Below you'll find transverse speed of sound, density and longitudinal speed of sound for 12 crystals of space group P-6m2 that contain tin. These are calculated values (PET-OMat-S, run in UPET 0.3.1).

\begin{tabular}{lrrr}
\hline
crystal & transverse speed of sound (km/s) & density (g/cm³) & longitudinal speed of sound (km/s) \\
\hline
GaAg6Sn & 1.046 & 9.361 & 3.06 \\
InAg9Sn2 & 1.150 & 9.238 & 3.08 \\
CoAg2Sn2 & 2.099 & 8.804 & 4.03 \\
Mn6GaSn & 2.449 & 8.131 & 4.22 \\
Cr6GeSn & 3.035 & 7.871 & 5.80 \\
AgSn3 & 1.278 & 7.605 & 2.99 \\
Mn6AlSn & 2.738 & 7.421 & 4.74 \\
MgMn6Ge3Sn3 & 2.651 & 7.350 & 4.71 \\
Al2AgPdSn2 & 1.271 & 6.671 & 3.45 \\
Al2NiAgSn2 & 1.214 & 6.398 & 3.48 \\
SrAlSn & 2.500 & 4.324 & 4.25 \\
Li2Y2MgSn & 2.414 & 3.804 & 4.27 \\
\hline
\end{tabular}

The highest transverse speed of sound here belongs to Cr6GeSn, at 3.035 km/s. The lowest transverse speed of sound belongs to GaAg6Sn, at 1.046 km/s. Broadly, the crystals with a higher transverse speed of sound are the ones with a higher longitudinal speed of sound, though there are exceptions.

One exception is AgSn3 compared with InAg9Sn2: the transverse speed of sound of AgSn3 is higher (1.278 km/s against 1.150 km/s), but its longitudinal speed of sound is lower, at 2.99 km/s against 3.08 km/s. Averaged over the 6 crystals that contain silver, the transverse speed of sound is 1.343 km/s, compared with 2.631 km/s for the others.